For 7 boron interstitials in crystals that contain nitrogen we calculated the density of states near the Fermi level and defect formation energy with r2SCAN in VASP, and the results are gathered in the table below.

<table>
<tr><th>crystal</th><th>crystal structure</th><th>defect</th><th>DOS within 0.4 eV of the Fermi level (states/eV per atom)</th><th>defect formation energy (eV)</th></tr>
<tr><td>Ba3NaN</td><td>P6_3/mmc</td><td>B interstitial, cell of 31 atoms</td><td>0.7</td><td>0.4</td></tr>
<tr><td>VMo3N4</td><td>P-3m1</td><td>B interstitial, cell of 33 atoms</td><td>0.4</td><td>4.4</td></tr>
<tr><td>MoN</td><td>P6_3/mmc</td><td>B interstitial, cell of 33 atoms</td><td>0.4</td><td>4.9</td></tr>
<tr><td>Ti4NbN5</td><td>C2/m</td><td>B interstitial, cell of 31 atoms</td><td>0.4</td><td>4.7</td></tr>
<tr><td>Zr2HfTiN4</td><td>R3m</td><td>B interstitial, cell of 33 atoms</td><td>0.3</td><td>4.8</td></tr>
<tr><td>TiTaCN</td><td>R3m</td><td>B interstitial, cell of 29 atoms</td><td>0.3</td><td>3.8</td></tr>
<tr><td>TiMoN2</td><td>P-3m1</td><td>B interstitial, cell of 37 atoms</td><td>0.3</td><td>2.4</td></tr>
</table>

In this table the defect formation energy and the density of states near the Fermi level show no clear relation to each other. The highest defect formation energy in the table belongs to the B interstitial in MoN (4.9 eV), and the lowest to the B interstitial in Ba3NaN (0.4 eV). The defects are neutral, and their energies refer to atoms exchanged with the pure elements.